### Maximum atomic spin moment, density of states near the Fermi level and maximum shift of a host atom for a set of point defects in crystals that contain cobalt

The table lists maximum atomic spin moment, density of states near the Fermi level and maximum shift of a host atom for 16 point defects in crystals that contain cobalt. All values were calculated with PBE in the unnamed code.

```
crystal,crystal structure,defect,max. spin moment of an atom (μB),DOS within 0.4 eV of the Fermi level (states/eV per atom),max. shift of a host atom (Å)
CoO,R-3m,"F interstitial, cell of 29 atoms",2.306,0.773,0.99
Ti4Co7Ge6,Im-3m,"Co-on-Ge antisite, cell of 34 atoms",1.534,0.685,0.26
Fe7Co6Ni,P2/m,"Co-on-Fe antisite (site 3 of 4), cell of 28 atoms",2.825,0.817,0.13
ScTaFeCo,P4mm,"Co-on-Ta antisite, cell of 32 atoms",1.658,0.711,0.12
Fe4Co3Ni,I4/mmm,"Co vacancy (site 1 of 2), cell of 31 atoms",2.835,0.898,0.11
Al2CoCu,P4/mmm,"Al-on-Cu antisite, cell of 32 atoms",0.505,0.374,0.11
Fe6Co5Ni,Pmmm,"Co vacancy (site 2 of 3), cell of 23 atoms",2.837,0.806,0.10
MnCoNi6,P4/mmm,"Ni vacancy (next to 4 Mn and 8 Ni), cell of 31 atoms",3.388,1.171,0.10
AlFe2Co,P4/mmm,"Co vacancy, cell of 31 atoms",2.441,0.853,0.09
Al2CoNi,P4/mmm,"Al vacancy, cell of 31 atoms",0.323,0.529,0.06
TiAl2Co3,Pmma,"Co-on-Al antisite (site 2 of 2), cell of 24 atoms",1.613,0.620,0.06
CoRh,WC type,"Co vacancy, cell of 35 atoms",2.001,1.246,0.04
Al3FeCo4,Im-3m,"Co-on-Al antisite, cell of 32 atoms",2.685,0.571,0.03
CoSi2,fluorite,"Co-on-Si antisite, cell of 48 atoms",1.136,0.432,0.02
FeCoNi,P3m1,"Ni-on-Fe antisite, cell of 27 atoms",2.555,1.185,0.02
Fe4Co,I4/m,"Fe-on-Co antisite, cell of 25 atoms",2.532,0.751,0.01
```

- The highest density of states near the Fermi level belongs to the Co vacancy in CoRh. The lowest belongs to the Al-on-Cu antisite in Al2CoCu.
- The density of states near the Fermi level and the maximum atomic spin moment tend to rise together.
- One exception involves the Co vacancy in CoRh and the Co vacancy in Fe6Co5Ni. Of the two, the Co vacancy in CoRh has the higher density of states near the Fermi level, 1.246 states/eV per atom to 0.806 states/eV per atom. Its maximum atomic spin moment, at 2.001 μB, is smaller than the 2.837 μB of the Co vacancy in Fe6Co5Ni.
- The F interstitial in CoO and the Co-on-Al antisite in Al3FeCo4 are another exception. The F interstitial in CoO has the higher density of states near the Fermi level, at 0.773 states/eV per atom against 0.571 states/eV per atom. Yet its maximum atomic spin moment is smaller, at 2.306 μB against 2.685 μB.